### Computed values: volume per atom and density of crystals of two elements

Calculations with PBEsol+D4 in GPAW 26.7.0 gave the volume per atom and density of 10 crystals of two elements. These values are collected in the table. The mean atomic mass is not a calculated result. It follows from the formula.

| crystal | structure | volume per atom (Å³) | density (g/cm³) | mean atomic mass (u) |
|---|---|---|---|---|
| KCl | rock salt | 29.61 | 2.1 | 37.3 |
| CdS | zinc blende | 24.14 | 5.0 | 72.2 |
| ScAs | rock salt | 19.43 | 5.1 | 59.9 |
| NbRu | Cmmm | 15.17 | 10.6 | 97.0 |
| Mo3Si | Pm-3n | 14.20 | 9.2 | 79.0 |
| TiNi | CsCl type | 12.97 | 6.8 | 53.3 |
| RuSi | CsCl type | 12.22 | 8.8 | 64.6 |
| HfC | rock salt | 12.20 | 13.0 | 95.3 |
| FeSi2 | P4/mmm | 12.15 | 5.1 | 37.3 |
| Fe3Ge | Cu3Au type | 11.47 | 8.7 | 60.0 |

The density is highest for HfC and lowest for KCl. The values are 13.0 g/cm³ and 2.1 g/cm³. Crystals with a higher density mostly have a higher mean atomic mass as well. Check TiNi and CdS for yourself. TiNi has the higher density (6.8 g/cm³, against 5.0 g/cm³ for CdS), yet its mean atomic mass (53.3 u) is lower than that of CdS (72.2 u). The heavier atoms belong to CdS. So does the lower density. More room per atom explains this: 24.14 Å³ for CdS, 12.97 Å³ for TiNi. Density equals mean atomic mass over volume per atom.